For 9 crystals that contain lithium we calculated the Debye temperature and formation energy with PBE in the unnamed code, and the table collects the results. Unlike the other columns, the mean atomic mass is fixed by the formula alone.

\begin{tabular}{lrrrr}
\hline
crystal & structure & mean atomic mass (u) & elastic Debye temperature (K) & formation energy (eV/atom) \\
\hline
NaLiCu2O4 & P-1 & 27.6 & 428 & -1.0145 \\
LiCl & rock salt & 21.2 & 402 & -1.8537 \\
LiSbS3 & R3c & 45.0 & 318 & -0.3560 \\
Na5Li2AgO4 & C2/m & 25.1 & 304 & -1.0872 \\
Li3SI & R3 & 36.0 & 282 & -1.2817 \\
LiAuO & I4/mmm & 73.3 & 227 & -0.9886 \\
LiReO4 & Fd-3m & 42.9 & 200 & -1.8522 \\
LiInTeO & Pmm2 & 66.3 & 191 & -0.9327 \\
LiAuTe & Fddd & 110.5 & 91 & -0.5197 \\
\hline
\end{tabular}

The Debye temperature is highest for NaLiCu2O4 (428 K) and lowest for LiAuTe (91 K). As a rough pattern, crystals with a higher mean atomic mass tend to have a lower Debye temperature, though not every pair follows it. Not every pair fits. For LiSbS3 the mean atomic mass is 45.0 u and for Li3SI it is 36.0 u, so LiSbS3 is ahead there. Its Debye temperature, however, is higher: 318 K for LiSbS3, 282 K for Li3SI.